### Computed lattice parameter a and density of states near the Fermi level across crystals of space group P3m1 that contain sulfur

Calculated lattice parameter a and density of states near the Fermi level are given for 7 crystals of space group P3m1 that contain sulfur, using LDA as implemented in SIESTA.

\begin{tabular}{lrr}
\hline
crystal & a (Å) & DOS within 0.2 eV of the Fermi level (states/eV per atom) \\
\hline
HfW2S6 & 3.231 & 0.127 \\
WPbTe2S2 & 3.241 & 0.545 \\
TaMoSe2S2 & 3.271 & 0.442 \\
Ti2Se3S & 3.437 & 0.290 \\
TiSnSeS3 & 3.489 & 0.639 \\
Sn2Se3S & 3.804 & 0.424 \\
Zn4As2S & 4.064 & 0.099 \\
\hline
\end{tabular}

In this set, lattice parameter a and density of states near the Fermi level appear unrelated. HfW2S6 and WPbTe2S2 have nearly equal lattice parameters a (3.231 Å and 3.241 Å) but clearly different densities of states near the Fermi level (0.127 states/eV per atom and 0.545 states/eV per atom). We find the smallest lattice parameter a for HfW2S6, 3.231 Å, and the largest for Zn4As2S, 4.064 Å. Calculations of this kind do not show whether all of these crystals can be made, and some exist only on paper.